# Computed density, band gap and lattice parameter a of crystals of space group Pmm2 that contain arsenic

For 12 crystals of space group Pmm2 that contain arsenic, the table gives the density, band gap and lattice parameter a. These values come from calculations with r2SCAN, carried out in the unnamed plane-wave code. The column for mean atomic mass is determined by the formula alone, not by the calculations.

| crystal | density (g/cm³) | band gap (eV) | a (Å) | mean atomic mass (u) |
|---|---|---|---|---|
| B2SbAs | 5.723 | 0.8 | 3.55 | 54.6 |
| Al2In2AsP3 | 3.977 | 1.7 | 4.06 | 56.4 |
| Al5InAs6 | 4.082 | 1.6 | 4.06 | 58.3 |
| AlGaIn2AsP3 | 4.357 | 1.5 | 4.05 | 61.8 |
| Al2SbAs | 3.996 | 1.3 | 4.20 | 62.7 |
| Ga6Sb3AsP2 | 5.146 | 0.5 | 4.13 | 76.7 |
| Ga2SbAs | 5.428 | 0.4 | 4.18 | 84.0 |
| AlInSbAs | 4.891 | 0.6 | 4.31 | 84.6 |
| Al3In3Sb5As | 4.954 | 0.8 | 4.44 | 92.4 |
| NaScBi2As2 | 6.807 | 0.0 | 3.83 | 106.0 |
| In2SbAs | 5.568 | 0.0 | 4.48 | 106.6 |
| Ga2In2Bi3As | 6.814 | 0.0 | 4.49 | 133.9 |

The lattice parameter a spans from 3.55 Å for B2SbAs up to 4.49 Å for Ga2In2Bi3As. As a rule, though not a strict one, the crystals with a larger lattice parameter a are also those with a higher mean atomic mass. One exception is Al2SbAs compared with NaScBi2As2. Although the lattice parameter a of Al2SbAs is larger, at 4.20 Å against 3.83 Å, its mean atomic mass of 62.7 u is lower than the 106.0 u of NaScBi2As2. The series B2SbAs 3.55 Å, Al2SbAs 4.20 Å, Ga2SbAs 4.18 Å, In2SbAs 4.48 Å replaces one element by the next one down its group, but the lattice parameter a shows no steady trend. Among the crystals, 7 contain indium. Their mean lattice parameter a is 4.27 Å, whereas that of the others is 3.98 Å.